# Point defects in crystals that contain aluminium: maximum gap near the Fermi level, change in volume per atom and distance to the site's neighbours

The table lists the maximum gap near the Fermi level, change in volume per atom and distance to the site's neighbours of 13 point defects in crystals that contain aluminium, calculated with LDA in GPAW.

| crystal | crystal structure | defect | max. gap near the Fermi level (eV) | change in volume (%) | mean distance to neighbours (Å) |
|---|---|---|---|---|---|
| AlAs | wurtzite | 25% Pb | 0.333 | 10.07 | 2.759 |
| Al2BiSb | P-4m2 | 12.5% Se | 0.424 | -1.08 | 2.580 |
| AlBAs2 | R3m | C-doped, cell of 28 atoms | 0.450 | -4.96 | 1.569 |
| Al2In2As3P | Fmm2 | 25% Hg | 0.599 | -0.31 | 2.573 |
| AlGa5As5P | P3m1 | 6.67% Te | 0.607 | 1.96 | 2.663 |
| AlIn2AsP2 | P3m1 | Te-doped, cell of 24 atoms | 0.650 | 2.40 | 2.792 |
| AlSb | I-4m2 | 6.25% Sn, −1.5% biaxial strain in the (001) plane | 0.670 | 1.10 | 2.816 |
| Al4AsP3 | Amm2 | 6.25% Pb | 0.916 | 1.99 | 2.650 |
| GaAlAs2 | P-4m2 | C-doped, cell of 32 atoms | 1.026 | -3.92 | 2.002 |
| Al2AsP | P-4m2 | 25% Te | 1.059 | 2.46 | 2.673 |
| Al3GaP4 | Cc | 12.5% C | 1.170 | -6.20 | 2.002 |
| Al4As3P | Amm2 | Te-doped, cell of 32 atoms | 1.264 | 1.75 | 2.671 |
| Al2InN3 | Cmc2_1 | Zn-doped, cell of 24 atoms | 1.959 | 0.88 | 1.996 |

A larger change in volume per atom tends to go with a larger distance to the site's neighbours. Exceptions exist. For Al4AsP3 with 6.25% Pb, the change in volume per atom is 1.99 % and the distance to the site's neighbours 2.650 Å, for AlSb with 6.25% Sn they are 1.10 % and 2.816 Å, so the change in volume per atom of Al4AsP3 with 6.25% Pb is larger while its distance to the site's neighbours is smaller.